## Formation energy and maximum zone-centre phonon frequency without LO shift of crystals that contain nitrogen

This table gives formation energy and maximum zone-centre phonon frequency without LO shift for 10 crystals that contain nitrogen, all values calculated with PET-OMat-S in UPET 0.3.1.

<table>
<tr><th>crystal</th><th>structure</th><th>formation energy (eV/atom)</th><th>max. phonon at Γ, no LO shift (cm⁻¹)</th></tr>
<tr><td>Zr3HfNb2N6</td><td>P3m1</td><td>−1.5227</td><td>523</td></tr>
<tr><td>Ti2NbCN2</td><td>P3m1</td><td>−1.2978</td><td>628</td></tr>
<tr><td>HfMoN2</td><td>P312</td><td>−0.9562</td><td>573</td></tr>
<tr><td>LiVNCl</td><td>P-6m2</td><td>−0.7333</td><td>599</td></tr>
<tr><td>Ta2CrMoN4</td><td>P3m1</td><td>−0.5961</td><td>734</td></tr>
<tr><td>EuGeN2</td><td>P3m1</td><td>−0.3349</td><td>693</td></tr>
<tr><td>YGaIn2N4</td><td>Pmm2</td><td>−0.2603</td><td>580</td></tr>
<tr><td>CdSnN2</td><td>P-4m2</td><td>0.2132</td><td>541</td></tr>
<tr><td>Ga2TeN</td><td>R-3m</td><td>0.2475</td><td>219</td></tr>
<tr><td>CdGeN2</td><td>P3m1</td><td>0.2816</td><td>795</td></tr>
</table>

Across the table, formation energy does not follow maximum zone-centre phonon frequency without LO shift in any evident way. Ga2TeN has the lowest maximum zone-centre phonon frequency without LO shift (219 cm⁻¹), and CdGeN2 the highest (795 cm⁻¹).

Calculations of this kind do not show whether all of these crystals can be made, and some exist only on paper.